The table lists Fermi velocity, density of states near the Fermi level and mean nearest-neighbour distance for 13 crystals of the CsCl type, calculated with PW91 in GPAW.

| crystal | mean Fermi velocity (×10⁵ m/s) | DOS within 0.2 eV of the Fermi level (states/eV per atom) | mean nearest-neighbour distance (Å) |
|---|---|---|---|
| SrHg | 6.017 | 0.69 | 3.474 |
| PbTe | 5.971 | 0.60 | 3.450 |
| HgTe | 7.298 | 0.81 | 3.296 |
| YZn | 2.977 | 1.14 | 3.092 |
| MgAg | 12.637 | 0.29 | 2.885 |
| TiAu | 2.726 | 1.14 | 2.837 |
| HfCu | 2.491 | 1.51 | 2.807 |
| TiPt | 3.889 | 1.42 | 2.754 |
| ZnAg | 14.042 | 0.25 | 2.753 |
| TiPd | 3.527 | 1.57 | 2.749 |
| LiAu | 11.164 | 0.24 | 2.717 |
| AlPt | 10.199 | 0.33 | 2.680 |
| TiNi | 3.389 | 1.39 | 2.605 |

Across the table, densities of states near the Fermi level and Fermi velocities mostly move in opposite directions. Not every pair follows the rule. The density of states near the Fermi level of TiPd is higher than that of TiAu, 1.57 states/eV per atom against 1.14 states/eV per atom, yet its Fermi velocity, 3.527 ×10⁵ m/s, is higher than that of TiAu, 2.726 ×10⁵ m/s.

At the top in Fermi velocity stands ZnAg with 14.042 ×10⁵ m/s, at the bottom HfCu with 2.491 ×10⁵ m/s. In TiNi 3.389 ×10⁵ m/s, TiPd 3.527 ×10⁵ m/s, TiPt 3.889 ×10⁵ m/s, only one element changes, moving down its group, and the Fermi velocity rises with every step. The mean Fermi velocity is 3.383 ×10⁵ m/s for the 4 crystals that contain titanium and 8.088 ×10⁵ m/s for all others.